**Table of maximum atomic spin moments for crystals of four elements**

The table lists the maximum atomic spin moments of 11 crystals of four elements, calculated with r2SCAN in VASP. The crystal structures were relaxed with PBE+U beforehand. The mean atomic mass is not a calculated result but follows from the formula. The calculations do not establish that each of these crystals can be made, and some exist only on paper.

| crystal | structure | mean atomic mass (u) | max. spin moment of an atom (μB) |
|---|---|---|---|
| Rb2NiP2O7 | Cm | 33.63 | 1.8 |
| Sr2NiAsO6 | Fm-3m | 40.48 | 1.8 |
| Rb6TiCrO7 | Pc | 48.31 | 1.8 |
| VCo2P2O9 | I4cm | 26.77 | 2.7 |
| Na2CoC2O6 | P-1 | 20.45 | 2.7 |
| Co6Cu4SO12 | Fmm2 | 36.17 | 2.8 |
| Ba4Cr2Co2O9 | Fmm2 | 53.83 | 2.8 |
| NaCr3O2F6 | P2_1/c | 27.08 | 2.9 |
| Mn5Co2SbO12 | C2/m | 35.32 | 3.9 |
| Ca3MnFe2O8 | P2_1 | 29.63 | 4.0 |
| Tl2FeNiF7 | Imma | 59.66 | 4.2 |

Sorting the table by maximum atomic spin moment leaves the mean atomic mass without a clear pattern.